**Comparing density, elastic constant C11, elastic constant C12 and minimum optical phonon frequency across crystals that contain phosphorus**

This table covers 17 crystals that contain phosphorus. For each one it gives the density, elastic constant C11, elastic constant C12 and minimum optical phonon frequency. We calculated these with SevenNet-l3i5+D3(BJ), using SevenNet.

\begin{tabular}{lrrrr}
\hline
crystal & density (g/cm³) & C11 (GPa) & C12 (GPa) & min. optical phonon at Γ (cm⁻¹) \\
\hline
HfRhP (half-Heusler) & 10.14 & 135.69 & 146 & 195 \\
ScPdP (half-Heusler) & 5.53 & 95.40 & 127 & 179 \\
Al2AsP (R3m) & 3.11 & 148.77 & 67 & 86 \\
Al5AsP4 (R3m) & 2.68 & 156.49 & 67 & 60 \\
Al5As3P2 (R3m) & 3.24 & 143.18 & 65 & 51 \\
Al4As3P (P3m1) & 3.43 & 127.70 & 64 & 56 \\
GaAlP2 (P3m1) & 3.26 & 144.38 & 63 & 96 \\
Mg2PCl (R3m) & 2.00 & 90.33 & 61 & 67 \\
Al3In2P5 (R3m) & 3.50 & 120.25 & 45 & 43 \\
Zn2PCl (P3m1) & 3.63 & 83.07 & 45 & 60 \\
Al2In3As3P2 (R3m) & 4.54 & 108.03 & 42 & 38 \\
Zn2PI (R3m) & 4.85 & 89.25 & 41 & 54 \\
AlIn3Sb2P2 (R3m) & 4.95 & 79.09 & 41 & 24 \\
Mg2PI (R3m) & 3.04 & 63.66 & 38 & 24 \\
GaIn4P5 (I-4) & 4.66 & 102.93 & 38 & 79 \\
In2AsP (P-4m2) & 5.15 & 101.27 & 34 & 60 \\
PCl3 (P6\_3) & 1.89 & 11.27 & 5 & 32 \\
\hline
\end{tabular}

There is a trend in the table. Crystals with a higher elastic constant C12 tend to have a higher elastic constant C11. An exception is ScPdP. Its elastic constant C12 is higher than that of GaAlP2, at 127 GPa against 63 GPa. Its elastic constant C11 is lower, though, at 95.40 GPa against 144.38 GPa. The 3 crystals that contain chlorine have a mean elastic constant C11 of 61.56 GPa. For the rest, the mean is 115.44 GPa. Of all the crystals, Al5AsP4 has the highest elastic constant C11 (156.49 GPa). PCl3 has the lowest elastic constant C11 (11.27 GPa).